### Surface energy, mean nearest-neighbour distance and work function of films with (111) faces from calculation

The table below lists the surface energy, mean nearest-neighbour distance and work function of 9 films with (111) faces, all of which were calculated with r2SCAN in GPAW.

| crystal | crystal structure | film | surface energy (J/m²) | mean nearest-neighbour distance (Å) | work function (eV) |
|---|---|---|---|---|---|
| Rh(111) | fcc | 10.9 Å | 2.208 | 2.67 | 5.13 |
| CoSi2(111) | fluorite | 12.3 Å | 1.660 | 2.29 | 5.16 |
| Zr(111) | fcc | 5.1 Å | 1.594 | 2.98 | 4.19 |
| Sc(111) | fcc | 8.1 Å | 1.283 | 3.25 | 3.74 |
| Al2Au(111) | antifluorite | 6.9 Å | 1.187 | 2.57 | 4.44 |
| Al(111) | fcc | 14.0 Å | 0.920 | 2.82 | 4.05 |
| YIn3(111) | Cu3Au type | 5.3 Å | 0.807 | 3.03 | 3.54 |
| Ga2Au(111) | antifluorite | 7.0 Å | 0.749 | 2.62 | 4.26 |
| Ba(111) | fcc | 10.7 Å | 0.318 | 4.47 | 2.32 |

The calculated surface energy reaches its largest value for Rh(111), namely 2.208 J/m², and its smallest for Ba(111), namely 0.318 J/m². On the whole, the surface energy is higher where the work function is larger, even if not every pair of crystals follows this pattern. An exception to the trend appears when Ga2Au(111) is compared with Sc(111). The work function of Ga2Au(111), 4.26 eV, is larger than that of Sc(111), 3.74 eV, and still its surface energy is lower, 0.749 J/m² against 1.283 J/m². With work function values of 4.19 eV and 4.26 eV, Zr(111) and Ga2Au(111) are nearly equal in this respect, while their surface energy values, 1.594 J/m² and 0.749 J/m², are clearly apart.